# Outward shift of the neighbours and maximum shift of a host atom in point defects in crystals that contain tin

The table holds the outward shift of the neighbours and maximum shift of a host atom of 15 point defects in crystals that contain tin. All values are my own calculations with PBEsol, run in Quantum ESPRESSO.

| crystal | crystal structure | defect | mean outward shift of neighbours (Å) | max. shift of a host atom (Å) |
|---|---|---|---|---|
| Cu2ZnSnS4 | I-42m | Zn vacancy, cell of 31 atoms | -0.114 | 0.116 |
| TaSnS2 | P6_3/mmc | S vacancy, cell of 31 atoms | -0.083 | 0.089 |
| In3Au2Sn | R3m | Au vacancy (next to 7 In and 1 Sn), cell of 23 atoms | -0.135 | 0.178 |
| SiGe2Sn3N8 | C2/m | Si-on-Sn antisite (6-fold site), cell of 28 atoms | -0.177 | 0.197 |
| Mg3Sn | Cu3Au type | Sn-on-Mg antisite, cell of 32 atoms | 0.029 | 0.086 |
| Si2Ge3Sn | Cm | Si-on-Ge antisite (next to 1 Ge, 1 Si and 2 Sn), cell of 36 atoms | -0.035 | 0.040 |
| Zr3Sn | Pm-3n | Zr-on-Sn antisite, cell of 32 atoms | -0.029 | 0.050 |
| Si7Sn5 | Cm | Si vacancy (site 1 of 7), cell of 23 atoms | -0.422 | 1.604 |
| Ge2Sn3 | R3m | Sn vacancy (site 2 of 6), cell of 29 atoms | -0.628 | 0.671 |
| GeSnO4 | Pnc2 | Ge-on-Sn antisite, cell of 24 atoms | -0.105 | 0.146 |
| Si5SnC6 | P31m | C vacancy (site 3 of 3), cell of 35 atoms | -0.032 | 0.450 |
| Mg2Sn | antifluorite | Mg vacancy, cell of 23 atoms | -0.030 | 0.059 |
| TiSn3S8 | R-3m | Sn vacancy, cell of 23 atoms | -0.169 | 0.875 |
| Ti6ZnSn | P-6m2 | Ti vacancy (site 2 of 2), cell of 23 atoms | -0.015 | 0.092 |
| Zr2NiPdSn2 | R3m | Pd-on-Zr antisite (10-fold site), cell of 24 atoms | -0.030 | 0.117 |

Where the maximum shift of a host atom is larger, the outward shift of the neighbours tends to be smaller, with some exceptions. The Ti vacancy in Ti6ZnSn does not fit this: its maximum shift of a host atom is larger than that of the Si-on-Ge antisite in Si2Ge3Sn (0.092 Å against 0.040 Å), yet its outward shift of the neighbours is larger (-0.015 Å against -0.035 Å). In this set the maximum shift of a host atom is smallest for the Si-on-Ge antisite in Si2Ge3Sn (0.040 Å) and largest for the Si vacancy in Si7Sn5 (1.604 Å).